# Results for films that contain scandium: ionisation energy and band gap

The ionisation energy and band gap of 8 films that contain scandium were computed with the unnamed code, using PBEsol, and are shown in the following table.

```
crystal          crystal structure    film  ionisation energy (eV)  band gap (eV)
Sc2Si2O7(110)                 C2/m   5.1 Å                    6.99          3.739
ScVO4(001)                  I4_1/a  10.6 Å                    7.75          2.423
ScTlS2(11-20)             P6_3/mmc   5.6 Å                    4.49          1.170
Sc2GaN3(100)                Cmc2_1   5.4 Å                    3.16          1.022
ScInS2(11-20)             P6_3/mmc   5.5 Å                    4.40          0.856
Sc3GaIn2N6(010)               C2/m  14.4 Å                    4.10          0.708
Sc4AlInN6(010)                C2/m  14.0 Å                    3.47          0.526
Sc2InN3(10-10)               P-3m1   8.4 Å                    3.73          0.275
```

- The band gap ranges from 0.275 eV for Sc2InN3(10-10) to 3.739 eV for Sc2Si2O7(110).
- In most cases, the crystals with a higher ionisation energy are also those with a larger band gap.
- The tendency does not hold for Sc3GaIn2N6(010) and Sc2GaN3(100). With 4.10 eV against 3.16 eV, Sc3GaIn2N6(010) has the higher ionisation energy, but with 0.708 eV against 1.022 eV, its band gap is smaller.
- If we separate the 4 crystals that contain indium from the rest, their mean band gap is 0.591 eV, against 2.088 eV for the rest.